This table holds density of states near the Fermi level, change in volume per atom and distance to the site's neighbours of 7 silicon-doped crystals, each computed with r2SCAN using VASP 6.6.1.

<table>
<tr><th>crystal</th><th>crystal structure</th><th>defect</th><th>DOS within 0.4 eV of the Fermi level (states/eV per atom)</th><th>change in volume (%)</th><th>mean distance to neighbours (Å)</th></tr>
<tr><td>Pt</td><td>fcc</td><td>Si-doped, cell of 27 atoms</td><td>1.286</td><td>-0.7</td><td>2.73</td></tr>
<tr><td>Sc2Al</td><td>P6_3/mmc</td><td>Si-doped, cell of 36 atoms</td><td>1.042</td><td>-0.9</td><td>3.05</td></tr>
<tr><td>Al</td><td>fcc</td><td>Si-doped, cell of 27 atoms</td><td>0.397</td><td>-0.5</td><td>2.81</td></tr>
<tr><td>Mg5In</td><td>P-62m</td><td>Si-doped, cell of 36 atoms</td><td>0.373</td><td>-1.3</td><td>3.09</td></tr>
<tr><td>AlAs</td><td>rock salt</td><td>Si-doped, cell of 32 atoms</td><td>0.324</td><td>-0.3</td><td>2.59</td></tr>
<tr><td>Ag</td><td>hcp</td><td>Si-doped, cell of 36 atoms</td><td>0.264</td><td>-0.7</td><td>2.88</td></tr>
<tr><td>Al5Mo</td><td>P6_322</td><td>Si-doped, cell of 36 atoms</td><td>0.202</td><td>-0.5</td><td>2.76</td></tr>
</table>

Of all entries, Si-doped Mg5In has the largest distance to the site's neighbours at 3.09 Å, while Si-doped AlAs has the smallest at 2.59 Å. As a rule, though not without exceptions, a crystal with a larger distance to the site's neighbours has a smaller change in volume per atom. The comparison between Si-doped Al and Si-doped Pt breaks the pattern. The distance to the site's neighbours is 2.81 Å for Si-doped Al and 2.73 Å for Si-doped Pt, but the change in volume per atom of Si-doped Al, -0.5 %, is larger than the -0.7 % found for Si-doped Pt.